This table lists the gap between filled and empty levels, maximum shift of a host atom, defect formation energy and outward shift of the neighbours of 6 point defects in crystals that contain selenium. All values were calculated with PBE in VASP 6.6.1.

```
crystal      crystal structure                                                                                       defect  gap between filled and empty levels (eV)  max. shift of a host atom (Å)  defect formation energy (eV)  mean outward shift of neighbours (Å)
Zn2SeS                    P3m1  Zn vacancy (next to 1 S and 3 Se), −3% biaxial strain in the (0001) plane, cell of 35 atoms                                       0.0                          0.239                         2.641                                -0.193
KAg3Se2                   C2/m                                         Ag vacancy (next to 6 Ag and 3 Se), cell of 35 atoms                                       0.0                          0.411                         0.574                                -0.076
Mg2Zn3Te4Se                R3m                                                  Mg vacancy (next to 4 Te), cell of 29 atoms                                       0.0                          0.300                         3.257                                -0.265
Cd2TeSe                   P3m1                                  Se-on-Cd antisite (next to 1 Se and 3 Te), cell of 36 atoms                                       0.3                          0.159                         2.056                                 0.087
Cd6Se5S                   P3m1                                             S-on-Se antisite (site 4 of 5), cell of 36 atoms                                       0.6                          0.097                        -0.011                                -0.088
CsPt2Se3                  R-3m                                                          Pt-on-Se antisite, cell of 24 atoms                                       1.0                          0.045                         2.340                                 0.026
```

Now compare gap between filled and empty levels and maximum shift of a host atom. Crystals with a larger gap between filled and empty levels mostly have a smaller maximum shift of a host atom. This is a tendency, not a strict rule.